Band gaps of crystals that contain oxygen from calculation

The following table reports calculated band gaps for 15 crystals that contain oxygen, obtained with AM05 in SIESTA. The crystal structures used in these calculations had been relaxed beforehand with PBEsol. The mean atomic mass listed in the table is not a calculated quantity but follows directly from the chemical formula.

```json
[
  {"crystal": "TiAl2PbO6", "structure": "P4/mmm", "mean atomic mass (u)": 41, "band gap (eV)": 0.54},
  {"crystal": "Ta2FeO6", "structure": "P4_2/mnm", "mean atomic mass (u)": 57, "band gap (eV)": 0.00},
  {"crystal": "ZrHfO4", "structure": "P-4m2", "mean atomic mass (u)": 56, "band gap (eV)": 4.17},
  {"crystal": "SrSnO3", "structure": "I4/mcm", "mean atomic mass (u)": 51, "band gap (eV)": 1.67},
  {"crystal": "Sr2ZrTiO6", "structure": "Fm-3m", "mean atomic mass (u)": 41, "band gap (eV)": 2.38},
  {"crystal": "Sr2NbBiO6", "structure": "P4/mmm", "mean atomic mass (u)": 57, "band gap (eV)": 0.00},
  {"crystal": "V4In2BO", "structure": "P-3m1", "mean atomic mass (u)": 58, "band gap (eV)": 0.00},
  {"crystal": "Zr2HfTiO8", "structure": "Pmm2", "mean atomic mass (u)": 45, "band gap (eV)": 1.75},
  {"crystal": "CaRuO3", "structure": "I4/mcm", "mean atomic mass (u)": 38, "band gap (eV)": 0.00},
  {"crystal": "NbCrO4", "structure": "Pmn2_1", "mean atomic mass (u)": 35, "band gap (eV)": 0.00},
  {"crystal": "TiNbO4", "structure": "I-4m2", "mean atomic mass (u)": 34, "band gap (eV)": 0.00},
  {"crystal": "HfTiO4", "structure": "P-42_1m", "mean atomic mass (u)": 48, "band gap (eV)": 2.32},
  {"crystal": "BaCo3O4", "structure": "Cmmm", "mean atomic mass (u)": 47, "band gap (eV)": 0.00},
  {"crystal": "LaLuAl2O6", "structure": "Fm-3m", "mean atomic mass (u)": 46, "band gap (eV)": 3.20},
  {"crystal": "TiO2", "structure": "P4_2/mnm", "mean atomic mass (u)": 27, "band gap (eV)": 1.81}
]
```

The mean atomic mass does not follow the band gap in any clear way across the table. The mean band gap is 2.77 eV among the 3 crystals that contain zirconium and 0.80 eV among the remaining ones.